This table holds calculated Poisson's ratio, net spin moment per atom and shear modulus for 6 crystals of space group P-3m1. The method was PBEsol, and the program was GPAW.

```
crystal     Poisson's ratio  net moment per atom (μB)  shear modulus (GPa)
MnZnSe2              0.3730                       1.2                19.37
Rb2ZnNiCl6           0.3650                       0.2                 5.68
CrPtSb2              0.3319                       0.8                38.56
NaCrS2               0.2554                       0.8                38.61
LiCrS2               0.2376                       0.8                44.19
CrAgS2               0.4218                       0.8                16.39
```

Broadly, shear modulus falls as Poisson's ratio rises. An exception is MnZnSe2. Its Poisson's ratio, 0.3730, is higher than that of Rb2ZnNiCl6, 0.3650, but its shear modulus, 19.37 GPa, is higher than the 5.68 GPa of Rb2ZnNiCl6. Of all entries, LiCrS2 has the highest shear modulus (44.19 GPa) and Rb2ZnNiCl6 the lowest (5.68 GPa).